The table below gives the lattice parameter c, longitudinal speed of sound and Poisson's ratio of 9 crystals of the WC type, calculated with PET-OMAD-S in UPET.

| crystal | c (Å) | longitudinal speed of sound (km/s) | Poisson's ratio |
|---|---|---|---|
| LiMg | 4.993 | 5.691 | 0.2860 |
| CuIr | 4.252 | 4.810 | 0.3289 |
| LiPd | 4.142 | 4.576 | 0.3069 |
| ZrSe | 3.605 | 5.556 | 0.2338 |
| TiSe | 3.364 | 6.097 | 0.2062 |
| VSe | 3.230 | 6.110 | 0.2370 |
| GaP | 3.156 | 4.768 | 0.3793 |
| WN | 2.881 | 5.655 | 0.3513 |
| WC | 2.830 | 6.717 | 0.2176 |

On the whole, the longitudinal speed of sound and the Poisson's ratio move in opposite directions: a higher longitudinal speed of sound mostly goes with a lower Poisson's ratio. For LiMg and ZrSe, the relation is reversed. The longitudinal speed of sound of LiMg is higher (5.691 km/s against 5.556 km/s), but its Poisson's ratio is higher (0.2860 against 0.2338). At 6.717 km/s, the longitudinal speed of sound of WC is the highest in the set. At the other end is LiPd, with 4.576 km/s.